Screening of crystals that contain tin by formation energy and mean nearest-neighbour distance

This table brings together the formation energy and mean nearest-neighbour distance of 10 crystals that contain tin. The numbers come from calculations with MACE-MPA-0+D3(BJ) in MACE. The column with the mean atomic mass needs no calculation, since it follows from the chemical formula.

```
crystal        structure  mean atomic mass (u)  formation energy (eV/atom)  mean nearest-neighbour distance (Å)
ZrSn4Se10          P-3m1                  90.4                     -0.5997                                 2.71
Sn2Se3S             P3m1                  84.4                     -0.4393                                 2.67
Sn3PbO4             Pmm2                  78.4                     -1.4513                                 2.24
Sn4SeS7               Cm                  64.9                     -0.5322                                 2.58
SnO2                C2/c                  50.2                     -1.5902                                 2.00
ZnSn2O5             Cmcm                  47.8                     -1.7625                                 2.02
Sr2TiSnO6           I4/m                  43.8                     -2.9487                                 2.10
HfSi2SnO8          I-4m2                  40.1                     -2.8778                                 1.72
Zn4SiGeSn2O12         R3                  39.6                     -1.8645                                 1.91
Si3SnO8              R3m                  27.6                     -2.4869                                 1.63
```

- At the top of the range, the formation energy of Sn2Se3S is highest, at -0.4393 eV/atom. At the bottom sits Sr2TiSnO6, with -2.9487 eV/atom.
- The mean atomic mass and the formation energy follow each other fairly well. A higher mean atomic mass usually means a higher formation energy.
- Compare Sr2TiSnO6 with Zn4SiGeSn2O12: the mean atomic mass is higher for Sr2TiSnO6 (43.8 u against 39.6 u), while the formation energy is lower (-2.9487 eV/atom against -1.8645 eV/atom).

Whether all of these crystals can be made is not something calculations of this kind can answer. Some exist only on paper.